For 8 crystals that contain lanthanum, the band gaps were calculated with r2SCAN, using VASP 6.6.1, and are given below. Structural relaxation had been done beforehand with LDA. The mean atomic mass in the table was not a result of the calculations but followed from the formula.

| crystal | mean atomic mass (u) | band gap (eV) |
|---|---|---|
| La2ZnAg4Pb (R-3m) | 122.73 | 0.0 |
| LaNiBN (P4/nmm) | 55.60 | 0.0 |
| La2AlRuO6 (Fm-3m) | 50.19 | 0.0 |
| LaSi (Pnma) | 83.50 | 0.0 |
| LaNbO4 (P-4m2) | 49.30 | 1.8 |
| LaYNb2O8 (C2) | 45.13 | 4.2 |
| LaYH6O6 (P-6) | 23.56 | 4.6 |
| LaLuScAlO6 (R3) | 48.18 | 5.3 |

Splitting the table into the 5 crystals that contain oxygen and the rest gave mean band gaps of 3.2 eV and 0.0 eV. Crystals with a higher mean atomic mass mostly had a smaller band gap. The tendency did not hold for LaLuScAlO6 and LaYNb2O8. LaLuScAlO6 had a mean atomic mass of 48.18 u and a band gap of 5.3 eV, while LaYNb2O8 had 45.13 u and 4.2 eV, so the higher mean atomic mass came with the larger band gap.